## Point defects in crystals that contain cadmium: calculated gap between filled and empty levels and maximum shift of a host atom

For 10 point defects in crystals that contain cadmium, the gap between filled and empty levels and maximum shift of a host atom were computed with PBE. The program used was the unnamed code. The table summarises the results.

| crystal | crystal structure | defect | gap between filled and empty levels (eV) | max. shift of a host atom (Å) |
|---|---|---|---|---|
| Cd2AgCCl | P4mm | Cd vacancy, cell of 29 atoms | 0.316 | 0.76 |
| Cd3Hg2Se2S3 | R3m | Se vacancy (next to 4 Cd), cell of 39 atoms | 0.238 | 0.73 |
| Zn4Cd4Te7S | Cm | Cd vacancy (site 3 of 4), cell of 31 atoms | 0.000 | 0.71 |
| MgCdS2 | P3m1 | O interstitial, cell of 37 atoms | 1.908 | 0.68 |
| Zn6CdO7 | C2/m | O vacancy (site 2 of 4), cell of 41 atoms | 0.857 | 0.60 |
| Mg2ZnCdO4 | Cm | O vacancy (site 2 of 8), cell of 31 atoms | 1.045 | 0.52 |
| Cd2Hg3Te3Se2 | Cm | Hg vacancy (site 3 of 3), cell of 29 atoms | 0.000 | 0.31 |
| MgZn3Cd2O6 | Cm | Cd vacancy (site 2 of 2), cell of 35 atoms | 0.000 | 0.25 |
| Zn5CdO6 | P3m1 | Li interstitial, cell of 37 atoms | 0.000 | 0.19 |
| MgCdSeS | P3m1 | Se-on-S antisite, cell of 36 atoms | 1.390 | 0.10 |

We find no clear connection between gap between filled and empty levels and maximum shift of a host atom among these crystals. Averaged over the 4 crystals that contain magnesium, the gap between filled and empty levels comes to 1.086 eV, compared with 0.235 eV for the others.